Crystals of three elements: calculated mean nearest-neighbour distance, c-axis product of resistivity and mean free path, density and formation energy

For 10 crystals of three elements, the table reports mean nearest-neighbour distance, c-axis product of resistivity and mean free path, density and formation energy. All entries come from PBE calculations run in VASP.

| crystal | structure | mean nearest-neighbour distance (Å) | c-axis product of resistivity and mean free path (×10⁻¹⁶ Ω m²) | density (g/cm³) | formation energy (eV/atom) |
|---|---|---|---|---|---|
| NiCuSn3 | P3m1 | 2.69 | 9.2 | 7.65 | 0.016 |
| TiNbAl2 | R-3m | 2.88 | 11.2 | 4.73 | -0.146 |
| ZrNbSi | P3m1 | 2.58 | 20.7 | 6.01 | -0.194 |
| W2MoC3 | R32 | 2.20 | 36.1 | 13.16 | -0.198 |
| Li2MgAg3 | P-3m1 | 2.77 | 10.0 | 5.90 | -0.235 |
| Al2Cu2Pt | R3m | 2.59 | 16.9 | 8.81 | -0.262 |
| TiNbC2 | R-3m | 2.20 | 9.8 | 6.37 | -0.787 |
| Ta2MoN3 | P-62m | 2.07 | 7.6 | 12.19 | -0.903 |
| LaNi2P2 | I4/mmm | 2.47 | 12.9 | 6.81 | -1.013 |
| HfTi2N3 | I4/mmm | 2.11 | 22.5 | 8.39 | -1.731 |

Here, density and c-axis product of resistivity and mean free path show no consistent connection. Values of c-axis product of resistivity and mean free path range from 7.6 ×10⁻¹⁶ Ω m² for Ta2MoN3 up to 36.1 ×10⁻¹⁶ Ω m² for W2MoC3.